**Results for crystals of space group P4mm: basal-plane Drude plasma energy and minimum optical phonon frequency**

The following table contains the calculated basal-plane Drude plasma energy and minimum optical phonon frequency for 8 crystals of space group P4mm. All values were obtained with PBEsol in the unnamed code.

```
crystal,basal-plane Drude plasma energy (eV),min. optical phonon at Γ (cm⁻¹)
NbAlRhW,4.628,95.64
Al3NiPtRu,5.896,96.20
Al3NiPtRh,5.417,82.13
TaAl3Ru2,3.190,116.06
TiAlNiRu,4.284,170.87
Mo2Si3Ge,2.129,164.65
TiCoIr2,4.594,112.50
TaAlCoNi,5.325,141.39
```

The basal-plane Drude plasma energy ranged from 2.129 eV for Mo2Si3Ge to 5.896 eV for Al3NiPtRu. On the whole, the basal-plane Drude plasma energy and the minimum optical phonon frequency moved in opposite directions: crystals whose basal-plane Drude plasma energy was higher mostly had a lower minimum optical phonon frequency.

For TaAlCoNi and TiCoIr2, the relation was reversed: TaAlCoNi had the higher basal-plane Drude plasma energy (5.325 eV, compared with 4.594 eV), yet its minimum optical phonon frequency (141.39 cm⁻¹) was higher than that of TiCoIr2 (112.50 cm⁻¹). The crystals Al3NiPtRh and TaAlCoNi had nearly the same basal-plane Drude plasma energy (5.417 eV and 5.325 eV) but clearly different values of minimum optical phonon frequency (82.13 cm⁻¹ and 141.39 cm⁻¹). The 4 crystals that contain nickel had a mean basal-plane Drude plasma energy of 5.231 eV, compared with 3.635 eV for the remainder. These results do not indicate whether every crystal can be made. Some of the structures exist only as theoretical proposals.